**A survey of crystals that contain phosphorus by calculated mean nearest-neighbour distance, density and band gap**

For 7 crystals that contain phosphorus, the mean nearest-neighbour distance, density and band gap listed here were calculated with LAK, using VASP 6.6.1. Only the mean atomic mass was not calculated, since it follows directly from the formula.

| crystal | mean nearest-neighbour distance (Å) | density (g/cm³) | mean atomic mass (u) | band gap (eV) |
|---|---|---|---|---|
| InB2PN2 (P3m1) | 1.679 | 4.7 | 32.6 | 0.8 |
| GaB2PN2 (P3m1) | 1.662 | 4.2 | 25.1 | 1.5 |
| Ga4InP5 (I-4m2) | 2.414 | 4.1 | 54.9 | 2.1 |
| AlB2PN2 (P3m1) | 1.661 | 3.1 | 17.9 | 0.8 |
| Al2GaP3 (P3m1) | 2.381 | 2.9 | 36.1 | 2.3 |
| SrLi4P2 (R-3m) | 2.607 | 2.4 | 25.3 | 1.7 |
| KMgP (P4/nmm) | 2.878 | 2.1 | 31.5 | 2.6 |

In general, a larger band gap goes with a lower density, though not in every case. An exception appears with GaB2PN2 and AlB2PN2. Although GaB2PN2 has the larger band gap (1.5 eV against 0.8 eV), its density of 4.2 g/cm³ is higher than the 3.1 g/cm³ of AlB2PN2. Down the series AlB2PN2 3.1 g/cm³, GaB2PN2 4.2 g/cm³, InB2PN2 4.7 g/cm³, the density rises at each step. With 4.7 g/cm³, InB2PN2 has the highest density in the table, and KMgP has the lowest, at 2.1 g/cm³.